The band gaps of some crystals that contain oxygen

For 11 crystals that contain oxygen, we worked out the band gaps. The method was PBE, and the program was CP2K. The table shows the values. The mean atomic mass is not a calculated result. It follows from the formula.

```
crystal             band gap (eV)  mean atomic mass (u)
HfSn3O8 (Immm)              1.411                 55.22
HfAl2PbO6 (R32)             2.395                 53.56
LiNb2BiO6 (P4/mmm)          0.000                 49.77
HfVO4 (I-4m2)               0.000                 48.90
Sr2NbRuO6 (I4/m)            0.000                 46.52
YGa2InO6 (R3)               2.089                 43.92
CdTiO3 (R3c)                2.552                 41.65
Sr2NbVO6 (P4/mmm)           0.000                 41.51
ZrTi2O6 (Immm)              1.424                 31.44
Ti3NbO8 (C2/m)              0.000                 30.37
SiO2 (P6_522)               5.602                 20.03
```

We see no clear link between the band gap and the mean atomic mass here. The mean band gap is 0.000 eV for the 4 crystals that contain niobium. It is 2.210 eV for the other crystals.